For 17 crystals that contain oxygen, the volume per atom, formation energy and effective hole mass given here were calculated with r2SCAN, using the unnamed plane-wave code. No calculation enters the mean atomic mass, which is determined by the formula of each crystal.

```
crystal       structure  volume per atom (Å³)  formation energy (eV/atom)  mean atomic mass (u)  hole mass (mₑ)
BaSr3O8            Immm                  14.6                      -2.073                  44.0            2.57
YInO3               R3c                  13.6                      -2.822                  50.3            2.11
CaMgO4           P2_1/c                  11.1                      -1.962                  21.4            2.02
GeC2O6               C2                   8.9                      -1.194                  21.4            2.01
LaSc2GaO6            R3                  12.0                      -3.337                  39.5            1.82
LiNb2HO6             R3                   9.7                      -2.365                  29.0            1.75
Lu2SO2             Ima2                  16.3                      -3.278                  82.8            1.72
ScZn2Al2InO8       C2/m                  10.8                      -2.618                  33.7            1.53
Mg4ZnCd2O7           Cm                  10.6                      -2.199                  35.7            1.29
Sn3O4          P4_2/mbc                  16.7                      -1.566                  60.0            1.13
GdLu4Y3O12           Pm                  13.5                      -3.790                  65.8            1.04
La2LuAl3O9        P-3m1                  10.5                      -3.536                  45.2            0.86
Mg2ZnCdO4        P4/mmm                  10.6                      -2.061                  36.3            0.68
SrTiSnPbO6         Pmm2                  13.0                      -2.502                  55.7            0.67
Ba2ZnCdSe2O2         Pm                  23.6                      -1.789                  80.3            0.56
YBiTeO2            I4mm                  19.7                      -2.109                  91.5            0.42
BaSrCa2Sb2O        I4mm                  29.3                      -1.897                  80.7            0.27
```

The formation energy does not appear to follow the volume per atom in any systematic way for the crystals listed here. For Mg4ZnCd2O7 and La2LuAl3O9 the volume per atom is nearly identical (10.6 Å³ and 10.5 Å³), while the formation energy differs noticeably (-2.199 eV/atom and -3.536 eV/atom). A mean formation energy of -3.535 eV/atom is found for the 3 entries that contain lutetium, compared with -2.178 eV/atom for the rest of the table. Of all entries, the formation energy is highest for GeC2O6 and lowest for GdLu4Y3O12, the values being -1.194 eV/atom and -3.790 eV/atom respectively.